Calculated density of states near the Fermi level and formation energy of 9 crystals that contain silicon (r2SCAN+D3(BJ), GPAW).

| crystal | DOS within 0.2 eV of the Fermi level (states/eV per atom) | formation energy (eV/atom) |
|---|---|---|
| SiAs2C (Pmn2_1) | 0.052 | 0.5396 |
| SiP2C (Pmn2_1) | 0.058 | 0.3785 |
| Be2Si (antifluorite) | 0.127 | 0.2547 |
| Cd2Si (antifluorite) | 0.186 | 0.2149 |
| Zn2Si (antifluorite) | 0.188 | 0.1124 |
| Zn3SiSe (P3m1) | 0.147 | 0.0109 |
| SiGeSb2Cl2 (Pmm2) | 0.353 | 0.0100 |
| SiGeP2Cl2 (Pmm2) | 0.307 | -0.0631 |
| TiSiP2I2 (Pm) | 0.240 | -0.4486 |

In most cases a crystal with a higher formation energy has a lower density of states near the Fermi level. Compared with TiSiP2I2, SiGeSb2Cl2 has the higher formation energy (0.0100 eV/atom against -0.4486 eV/atom), yet its density of states near the Fermi level of 0.353 states/eV per atom is higher than the 0.240 states/eV per atom of TiSiP2I2. The density of states near the Fermi level ranges from 0.052 states/eV per atom for SiAs2C to 0.353 states/eV per atom for SiGeSb2Cl2.